I ran PBEsol calculations in VASP 6.6.1 for 9 crystals that contain lithium, and the table collects the resulting band gap and formation energy. The mean atomic mass in the table follows from the formula alone, not from any calculation.

```
crystal      structure  mean atomic mass (u)  band gap (eV)  formation energy (eV/atom)
Na2LiF6           P321                 18.55           0.00                      -1.599
Li2WSnO6          P4/m                 41.24           2.23                      -1.986
Ca3Li3SbAsP        P-6                 40.97           0.95                      -1.008
BaLi4P2       I4_1/amd                 32.43           1.14                      -0.675
Li2BrCl           Imma                 32.31           5.22                      -1.764
Li3AgF4           R-3m                 25.59           2.16                      -2.445
Li2CdCo6Si3       Cmmm                 47.01           0.00                      -0.291
Li8Cd4Pd3Sn      Pm-3m                 58.95           0.00                      -0.344
Li2BrCl         Pmc2_1                 32.31           5.17                      -1.758
```

I see a general tendency for the band gap to be smaller when the formation energy is higher. It is a tendency, not a law. The rule does not hold for BaLi4P2 compared with Na2LiF6. Its formation energy is higher (-0.675 eV/atom versus -1.599 eV/atom), but its band gap is larger (1.14 eV versus 0.00 eV).

A second exception involves Li2BrCl (Imma) and Li3AgF4: Li2BrCl (Imma) has the higher formation energy (-1.764 eV/atom against -2.445 eV/atom), yet its band gap of 5.22 eV is larger than the 2.16 eV of Li3AgF4. The formation energies range from -2.445 eV/atom for Li3AgF4 up to -0.291 eV/atom for Li2CdCo6Si3. With PBEsol, calculated band gaps usually come out smaller than the measured values.